Tblite was used to calculate distance to the site's neighbours and maximum gap near the Fermi level at the GFN1-xTB level for 10 point defects in crystals that contain silicon, and the table reports the values obtained.

<table>
<tr><th>crystal</th><th>crystal structure</th><th>defect</th><th>mean distance to neighbours (Å)</th><th>max. gap near the Fermi level (eV)</th></tr>
<tr><td>SiN2</td><td>Pa-3</td><td>Tl-doped, cell of 48 atoms</td><td>2.14</td><td>6.3</td></tr>
<tr><td>SiC7</td><td>P-43m</td><td>B-doped, cell of 32 atoms</td><td>1.73</td><td>3.8</td></tr>
<tr><td>Si7SnC8</td><td>R3m</td><td>14.3% Ga</td><td>2.04</td><td>1.3</td></tr>
<tr><td>SiC3</td><td>P3m1</td><td>In-doped, cell of 36 atoms</td><td>2.10</td><td>1.2</td></tr>
<tr><td>SiC</td><td>R-3m</td><td>P-doped, cell of 28 atoms</td><td>1.90</td><td>0.9</td></tr>
<tr><td>Si2Ge</td><td>P-3m1</td><td>As-doped, cell of 24 atoms</td><td>2.51</td><td>0.5</td></tr>
<tr><td>Si5Ge7</td><td>Cm</td><td>6.67% P</td><td>2.45</td><td>0.3</td></tr>
<tr><td>Si3Ge7</td><td>R3m</td><td>Ga-doped, cell of 30 atoms</td><td>2.55</td><td>0.3</td></tr>
<tr><td>SiGe</td><td>zinc blende</td><td>Sb-doped, cell of 32 atoms</td><td>2.64</td><td>0.3</td></tr>
<tr><td>Si3Ge</td><td>R3m</td><td>12.5% As, +4.5% biaxial strain in the (0001) plane</td><td>2.52</td><td>0.2</td></tr>
</table>

On the whole, distance to the site's neighbours decreases as maximum gap near the Fermi level increases. Entries with a larger maximum gap near the Fermi level mostly show a smaller distance to the site's neighbours. Tl-doped SiN2 and P-doped SiC deviate from this tendency. Tl-doped SiN2 has the larger maximum gap near the Fermi level of the two (6.3 eV against 0.9 eV), yet its distance to the site's neighbours is larger than that of P-doped SiC (2.14 Å against 1.90 Å).